# Point defects in crystals that contain sulfur: maximum atomic spin moment and gap between filled and empty levels

Here I have collected maximum atomic spin moment and gap between filled and empty levels for 13 point defects in crystals that contain sulfur. All values were calculated with r2SCAN+rVV10, using VASP 6.6.1. These calculations start from structures relaxed earlier with r2SCAN.

\begin{tabular}{lrrrr}
\hline
crystal & crystal structure & defect & max. spin moment of an atom (μB) & gap between filled and empty levels (eV) \\
\hline
Sn2SeS3 & Imm2 & P-doped, cell of 24 atoms & 0.3 & 0.43 \\
Zn2Pb6Se5S3 & Pm & Pb-on-S antisite (next to 3 Pb), cell of 32 atoms & 0.6 & 0.00 \\
K2MnS2 & Ibam & 25\% As & 4.2 & 0.00 \\
Ga2TeS2 & I4\_1md & 25\% As & 0.4 & 0.84 \\
CuCSN & R3m & 25\% Co & 1.8 & 1.50 \\
Cr2CdS4 & spinel & Sb-doped, cell of 28 atoms & 3.2 & 0.00 \\
Sb2S3 & – & Sb vacancy (3-fold site), sheet, cell of 29 atoms & 0.2 & 0.51 \\
RuGeS & Pmn2\_1 & 12.5\% Mn & 3.1 & 0.27 \\
MgS & P6\_3mc & P-doped, cell of 48 atoms & 0.3 & 0.00 \\
TiSn3S8 & R-3m & P-doped, cell of 24 atoms & 0.3 & 0.57 \\
AlPS4 & I-4 & 20\% Ge & 0.1 & 0.00 \\
SiS2 & I-42d & Li-doped, cell of 24 atoms & 0.3 & 1.03 \\
Mg7SeS6 & Imm2 & 8.33\% Sb & 0.3 & 0.29 \\
\hline
\end{tabular}

The maximum atomic spin moment is largest for K2MnS2 with 25% As, with 4.2 μB, and smallest for AlPS4 with 20% Ge, with 0.1 μB. There is no clear link between gap between filled and empty levels and maximum atomic spin moment in this set.